## Table of mean nearest-neighbour distance, formation energy and basal-plane product of resistivity and mean free path for crystals that contain indium

These are calculated values, not measured ones: mean nearest-neighbour distance, formation energy and basal-plane product of resistivity and mean free path for 15 crystals that contain indium, computed with PBEsol using VASP 6.6.1. The calculations do not produce the mean atomic mass. It is taken from the formula.

```
crystal           mean atomic mass (u)  mean nearest-neighbour distance (Å)  formation energy (eV/atom)  basal-plane product of resistivity and mean free path (×10⁻¹⁶ Ω m²)
In5Ag (P4/mmm)                   113.7                               3.1096                      0.0018                                                                  7.6
InNi2Cu (I4/mmm)                  73.9                               2.5849                     -0.0995                                                                 13.2
Ga2InCu (P4/mmm)                  79.5                               2.8710                      0.1220                                                                  6.1
InCuSn2 (P4/mmm)                 103.9                               3.1489                      0.1903                                                                  8.0
In3Pt2 (P-3m1)                   146.9                               2.7261                     -0.4886                                                                 15.7
InNi3AuBi (P3m1)                 116.1                               2.6298                      0.0108                                                                 11.3
In3Ag (P-3m1)                    113.1                               3.0209                      0.0371                                                                  8.2
In3Ir2 (P-3m1)                   145.8                               2.7171                     -0.1241                                                                  8.9
InAu2Pd (P4/mmm)                 153.8                               2.8708                     -0.2944                                                                  9.3
InAu2Sn (P3m1)                   156.9                               2.7561                     -0.0354                                                                 10.9
InCuAg2 (I-4m2)                   98.5                               2.8467                      0.0058                                                                  8.4
InAuPdSb (P3m1)                  135.0                               2.7452                     -0.3390                                                                 12.2
InAuPd2 (P3m1)                   131.2                               2.7451                     -0.0596                                                                  9.5
Na2In (I4/mcm)                    53.6                               3.1914                     -0.0711                                                                 29.9
SrIn4 (I4/mmm)                   109.4                               3.0167                     -0.3040                                                                 22.1
```

The formation energy and the basal-plane product of resistivity and mean free path tend to move in opposite directions in this table. Compare InNi3AuBi with In3Ir2: at 0.0108 eV/atom against -0.1241 eV/atom, the formation energy of InNi3AuBi is higher, while its basal-plane product of resistivity and mean free path of 11.3 ×10⁻¹⁶ Ω m² is larger than the 8.9 ×10⁻¹⁶ Ω m² of In3Ir2. The comparison of Na2In with InAuPdSb likewise goes against the trend. The formation energy of Na2In is higher (-0.0711 eV/atom vs. -0.3390 eV/atom), yet the basal-plane product of resistivity and mean free path of Na2In is larger (29.9 ×10⁻¹⁶ Ω m² vs. 12.2 ×10⁻¹⁶ Ω m²). The basal-plane product of resistivity and mean free path ranges from 6.1 ×10⁻¹⁶ Ω m² for Ga2InCu up to 29.9 ×10⁻¹⁶ Ω m² for Na2In.